For 13 crystals of three elements, the elastic constant C33, elastic constant C12 and longitudinal speed of sound listed here were obtained from calculations with MACE-MPA-0, carried out in MACE.

```
crystal   structure  C33 (GPa)  C12 (GPa)  longitudinal speed of sound (km/s)
Zr2CN4        P-3m1     187.11     115.35                                6.21
NbCo2Ir      P4/mmm     347.91     225.77                                5.95
GaAgSe2       I-42d      52.48      42.49                                3.53
ZrGeO4        I-4m2     229.01     108.10                                6.95
AlCu2Pt       I-4m2     181.66     122.26                                4.57
MoTeO6         P4mm     260.17     175.02                                7.59
CdHg2Se3       P3m1      64.78      30.30                                2.89
Hf3Nb2C5       R-3m     533.82     159.95                                7.16
Al2CuRh2       P3m1     258.49     125.70                                5.22
Ti2Co3Ag       R-3m     180.33     157.45                                5.43
Al4As3P       I-42m     121.82      71.68                                6.48
SiGe3Sn2       P3m1      96.62      44.42                                4.18
Sc2TeO2      I4/mmm     104.30      79.89                                5.14
```

A tendency is apparent: the longitudinal speed of sound is mostly higher in those crystals where the elastic constant C33 is higher. Compare Al2CuRh2 and Al4As3P: the elastic constant C33 is higher for Al2CuRh2 (258.49 GPa against 121.82 GPa), whereas the longitudinal speed of sound of Al2CuRh2 is lower (5.22 km/s against 6.48 km/s). This does not follow the tendency. An additional case of this kind is given by NbCo2Ir and ZrGeO4, for which the higher elastic constant C33 belongs to NbCo2Ir (347.91 GPa, compared with 229.01 GPa for ZrGeO4), whereas the longitudinal speed of sound of NbCo2Ir is lower (5.95 km/s, compared with 6.95 km/s).